We calculated change in volume per atom and distance to the site's neighbours for 13 point defects in crystals that contain molybdenum. The method was PBE+D3(BJ) and the program was the unnamed code. The results are collected in the table below.

```
crystal	crystal structure	defect	change in volume (%)	mean distance to neighbours (Å)
Mo4Te3S5	P3m1	Se-doped, cell of 48 atoms	0.4	2.548
WMoSe2S2	P3m1	Fe-doped, cell of 24 atoms	-0.4	2.396
TaMo3Se2S6	Pm	Cl-doped, cell of 24 atoms	0.3	2.487
Mo2TeSe3	P3m1	N-doped, −1.5% biaxial strain in the (0001) plane, cell of 24 atoms	-0.3	1.977
NbMo3S8	Imm2	6.25% N	-0.4	1.997
MoSe2	R3m	12.5% Cl, −0.75% biaxial strain in the (0001) plane	0.1	2.485
Mo4SeS7	P3m1	Sb-doped, cell of 48 atoms	1.4	2.647
TaMoSe4	P-6m2	P-doped, cell of 24 atoms	-1.2	2.413
NbWMo2S8	P-6m2	In-doped, cell of 48 atoms	1.7	2.548
WMoS2O2	P-6m2	In-doped, −1% biaxial strain in the (0001) plane, cell of 24 atoms	-0.9	2.195
WMoTe2Se2	P3m1	Nb-doped, cell of 24 atoms	0.4	2.661
WMoTe4	P2_1/m	6.25% P	-1.0	2.435
ReMo3S8	Pmm2	12.5% Br	2.9	2.660
```

Nb-doped WMoTe2Se2 has the largest distance to the site's neighbours in the table, 2.661 Å. At the other end, N-doped Mo2TeSe3 has the smallest distance to the site's neighbours, 1.977 Å. For most crystals here, the distance to the site's neighbours and the change in volume per atom change in the same direction. A larger distance to the site's neighbours usually comes with a larger change in volume per atom. The tendency does not hold everywhere. Take P-doped TaMoSe4 and N-doped Mo2TeSe3. The distance to the site's neighbours of P-doped TaMoSe4 is 2.413 Å and that of N-doped Mo2TeSe3 is 1.977 Å, so P-doped TaMoSe4 has the larger distance to the site's neighbours. Even so, the change in volume per atom of P-doped TaMoSe4 is smaller than that of N-doped Mo2TeSe3, -1.2 % compared with -0.3 %. A useful pair is Nb-doped WMoTe2Se2 and ReMo3S8 with 12.5% Br. Their distance to the site's neighbours is almost equal (2.661 Å and 2.660 Å), but the change in volume per atom is 0.4 % for Nb-doped WMoTe2Se2 and 2.9 % for ReMo3S8 with 12.5% Br.